## Table of maximum shift of a host atom, outward shift of the neighbours and defect formation energy for aluminium vacancies

Using UPET with PET-OMAD-S, we computed the maximum shift of a host atom, outward shift of the neighbours and defect formation energy of 9 aluminium vacancies. The results are listed in the table.

| crystal | crystal structure | defect | max. shift of a host atom (Å) | mean outward shift of neighbours (Å) | defect formation energy (eV) |
|---|---|---|---|---|---|
| Ti2TaAl5 | P4/mmm | Al vacancy (next to 8 Al and 4 Ti), cell of 31 atoms | 0.04 | -0.007 | 1.764 |
| TiTaNbAl9 | Fmm2 | Al vacancy (next to 8 Al, 1 Nb, 2 Ta and 1 Ti), cell of 35 atoms | 0.05 | -0.025 | 2.046 |
| Al3Pt2 | P-3m1 | Al vacancy (6-fold site), cell of 29 atoms | 0.05 | 0.000 | 2.264 |
| AlCu | R-3m | Al vacancy, cell of 31 atoms | 0.06 | -0.035 | 1.276 |
| YAl3 | P6_3/mmc | Al vacancy, cell of 23 atoms | 0.06 | -0.012 | 0.826 |
| Al2Cu | I4/mcm | Al vacancy, cell of 23 atoms | 0.13 | -0.022 | 1.180 |
| Al5Ni3 | C2/m | Al vacancy (next to 6 Al and 6 Ni), cell of 31 atoms | 0.25 | -0.007 | 0.929 |
| GaAl3As4 | Cm | Al vacancy (site 3 of 3), cell of 31 atoms | 0.29 | -0.270 | 3.697 |
| Al3InC3 | P-6m2 | Al vacancy (4-fold site), cell of 27 atoms | 1.13 | 0.853 | 2.358 |

The largest maximum shift of a host atom in the table was found for the Al vacancy in Al3InC3, at 1.13 Å, while the smallest maximum shift of a host atom was that of the Al vacancy in Ti2TaAl5, at 0.04 Å. Within this set of crystals, maximum shift of a host atom and defect formation energy showed no clear connection.